## Calculated minimum direct gap, density and lattice parameter a of crystals with the zinc-blende structure

The table below lists the minimum direct gap, density and lattice parameter a of 9 crystals with the zinc-blende structure, as calculated with r2SCAN in VASP. Unlike the other columns, the mean atomic mass is obtained from the formula alone and was not calculated.

| crystal | mean atomic mass (u) | minimum direct gap (eV) | density (g/cm³) | a (Å) |
|---|---|---|---|---|
| PbSe | 143 | 1.3 | 5.9 | 6.848 |
| AgBr | 94 | 1.5 | 5.1 | 6.241 |
| LaAs | 107 | 1.7 | 4.5 | 6.797 |
| LiI | 67 | 5.0 | 3.4 | 6.412 |
| BeO | 13 | 8.5 | 3.0 | 3.801 |
| LiBr | 43 | 5.7 | 2.9 | 5.831 |
| RbF | 52 | 5.6 | 2.9 | 6.208 |
| LiF | 13 | 8.8 | 2.2 | 4.282 |
| LiCl | 21 | 6.7 | 1.7 | 5.464 |

The highest density in the table is found for PbSe, at 5.9 g/cm³, and the lowest density for LiCl, at 1.7 g/cm³. If the crystals are compared pairwise, the one with the higher density mostly has the smaller minimum direct gap.

The trend does not hold for BeO and LiBr: although BeO has the higher density of the two (3.0 g/cm³ against 2.9 g/cm³), its minimum direct gap of 8.5 eV is larger than the 5.7 eV of LiBr. The table may be divided into the 4 crystals that contain lithium and the others. The mean density is 2.5 g/cm³ in the first group and 4.3 g/cm³ in the second. For LiF 2.2 g/cm³, LiCl 1.7 g/cm³, LiBr 2.9 g/cm³, LiI 3.4 g/cm³, the density does not change in one direction as the varied element moves down its group.